# Computed minimum direct gap and lattice parameter a for crystals of the 2H-MoS2 type

For 7 crystals of the 2H-MoS2 type, the minimum direct gap and lattice parameter a were calculated with PBE+D3(BJ) in the unnamed code. The results are given in the following table.

```
crystal  minimum direct gap (eV)  a (Å)
PbI2                        2.33   4.40
WS2                         1.83   3.15
MoS2                        1.70   3.15
WSe2                        1.57   3.28
MoSe2                       1.46   3.28
MoTe2                       1.03   3.50
HgI2                        0.45   4.17
```

The values of minimum direct gap do not follow those of lattice parameter a in any recognizable pattern here. The 3 crystals that contain molybdenum have a mean lattice parameter a of 3.31 Å, compared with 3.75 Å for the remaining crystals.